**Cerium-doped crystals: distance to the site's neighbours and gap between filled and empty levels**

We ran PBE in VASP on 10 cerium-doped crystals. What came out is the distance to the site's neighbours and gap between filled and empty levels you see in the table.

```
crystal     crystal structure                      defect  mean distance to neighbours (Å)  gap between filled and empty levels (eV)
Si3Ge3N8                  P-6  Ce-doped, cell of 28 atoms                            2.145                                      1.32
Si2GeN4                    Pm  Ce-doped, cell of 28 atoms                            2.125                                      1.39
AlGaO3                    R32  Ce-doped, cell of 40 atoms                            2.331                                      0.00
Si2GeSn3N8                 Pm  Ce-doped, cell of 28 atoms                            2.234                                      1.08
Si5GeN8                   I-4  Ce-doped, cell of 28 atoms                            2.213                                      1.09
Si3N4                  P6_3/m  Ce-doped, cell of 28 atoms                            2.131                                      1.13
La2O3                   P-3m1  Ce-doped, cell of 30 atoms                            2.513                                      0.00
In2O3                    R-3c  Ce-doped, cell of 30 atoms                            2.333                                      0.00
Al2O3                    C2/m  Ce-doped, cell of 30 atoms                            2.186                                      0.08
LaAgO2                   R-3m  Ce-doped, cell of 28 atoms                            2.388                                      0.00
```

Now group them. Crystals that contain oxygen: 5 of them, mean gap between filled and empty levels 0.02 eV. All the others: mean gap between filled and empty levels 1.20 eV. Now compare the distance to the site's neighbours with the gap between filled and empty levels. A larger distance to the site's neighbours mostly comes with a smaller gap between filled and empty levels. The trend isn't perfect. Compare Ce-doped Si3Ge3N8 with Ce-doped Si3N4. Distance to the site's neighbours: 2.145 Å and 2.131 Å. Gap between filled and empty levels: 1.32 eV and 1.13 eV. So Ce-doped Si3Ge3N8 has the larger distance to the site's neighbours, but its gap between filled and empty levels is larger.